**Volume per atom and density in crystals of two elements, calculated values**

The volume per atom and density shown for these 10 crystals of two elements come from PBEsol+D4 calculations run in GPAW. No calculation is needed for the mean atomic mass, which the formula fixes.

| crystal | structure | mean atomic mass (u) | volume per atom (Å³) | density (g/cm³) |
|---|---|---|---|---|
| KCl | rock salt | 37 | 29.61 | 2.090 |
| CaCl2 | rutile | 37 | 27.34 | 2.247 |
| Ti3Al | P-6m2 | 43 | 16.35 | 4.331 |
| CrN | zinc blende | 33 | 10.18 | 5.383 |
| CdSe | wurtzite | 96 | 27.48 | 5.782 |
| SnSe2 | CdI2 type | 92 | 24.73 | 6.192 |
| YSb | rock salt | 105 | 27.99 | 6.249 |
| ScGa3 | Cu3Au type | 64 | 16.09 | 6.557 |
| ZrC | NiAs type | 52 | 12.56 | 6.824 |
| PbTe | rock salt | 167 | 32.37 | 8.587 |

The density ranges from 2.090 g/cm³ for KCl to 8.587 g/cm³ for PbTe. In most cases, a crystal with a higher mean atomic mass also has a higher density. CdSe has a higher mean atomic mass than ZrC (96 u against 52 u). Its density, at 5.782 g/cm³, is nevertheless lower than the 6.824 g/cm³ of ZrC. Despite heavier atoms, CdSe has the lower density of the two. Its atoms take up more room, 27.48 Å³ per atom compared with 12.56 Å³ for ZrC, and density is mean atomic mass over volume per atom.